This table collects SevenNet-l3i5 results for the volume per atom, formation energy and density of 7 crystals that contain oxygen. I performed the calculations with SevenNet 0.13.0. Unlike the other columns, the mean atomic mass requires no calculation and is derived from the formula alone.

```
crystal           mean atomic mass (u)  volume per atom (Å³)  formation energy (eV/atom)  density (g/cm³)
Si3GeN4O2 (P1)                    24.5                  12.6                      -1.386            3.226
NaNbAl2O6 (P4mm)                  26.6                  13.0                      -2.295            3.398
Li2NbSbO6 (R3)                    32.5                  11.8                      -2.036            4.579
BaCaTi2O6 (Amm2)                  36.9                  12.7                      -3.091            4.828
Ba2NbBiO6 (Pmm2)                  67.3                  18.4                      -2.346            6.080
LaTaO4 (P2_1/c)                   64.0                  14.5                      -3.160            7.332
Hf3SiO8 (P2/m)                    57.6                  11.5                      -3.208            8.307
```

As a rule, though not without exceptions, the crystals with a higher density are those whose formation energy is lower. Compare Li2NbSbO6 and NaNbAl2O6. The density of Li2NbSbO6 is higher (4.579 g/cm³ against 3.398 g/cm³), but its formation energy is higher (-2.036 eV/atom against -2.295 eV/atom), contrary to the tendency. Si3GeN4O2 shows the highest formation energy in the table, -1.386 eV/atom, while Hf3SiO8 shows the lowest, -3.208 eV/atom.